# Calculated bulk modulus, Poisson's ratio, mean nearest-neighbour distance and formation energy for crystals that contain aluminium

The values in the following table are bulk modulus, Poisson's ratio, mean nearest-neighbour distance and formation energy for 14 crystals that contain aluminium, all computed with MACE-MPA-0 in MACE 0.3.16. Calculations of this kind do not show whether all of these crystals can be made. Some of them exist only on paper.

```
crystal,structure,bulk modulus (GPa),Poisson's ratio,mean nearest-neighbour distance (Å),formation energy (eV/atom)
Sc4Al3Cu,Im-3m,80.68,0.2329,2.9075,-0.3982
Al2Ga3InP6,C2,83.46,0.2875,2.3988,-0.4508
Al2Ga2GeSb2Te,C2,49.36,0.2927,2.5575,-0.1618
Al2AsP,R3m,90.95,0.3123,2.4030,-0.5505
Al7CoCu4Ir4,Cmm2,180.19,0.3303,2.5499,-0.5391
TiAlCoCu,Pmmm,148.88,0.3313,2.5236,-0.3437
Mn3Al5Ag2,P4/mmm,111.89,0.3322,2.6642,-0.1902
Mn2AlGa2,Cmmm,100.81,0.3335,2.5892,-0.1273
Th2Al5Pt,Amm2,95.15,0.3342,2.7871,-0.6044
Al3Sb2As,Cmcm,57.39,0.3441,2.7134,-0.0482
MnAl2Ni3,I4/mmm,156.98,0.3479,2.5013,-0.4901
AlCu2Ag2,R3m,96.02,0.3525,2.6383,0.0252
AlAg2BS4,I-4,72.42,0.3587,2.1488,-0.4884
Al5CoNi,Cm,113.82,0.3754,2.4933,-0.2336
```

The Poisson's ratio is highest for Al5CoNi, with 0.3754, and lowest for Sc4Al3Cu, with 0.2329. There is no clear link between Poisson's ratio and bulk modulus in this set. With Poisson's ratios of 0.3303 and 0.3342, Al7CoCu4Ir4 and Th2Al5Pt are close in Poisson's ratio, yet the bulk modulus is 180.19 GPa for Al7CoCu4Ir4 and 95.15 GPa for Th2Al5Pt.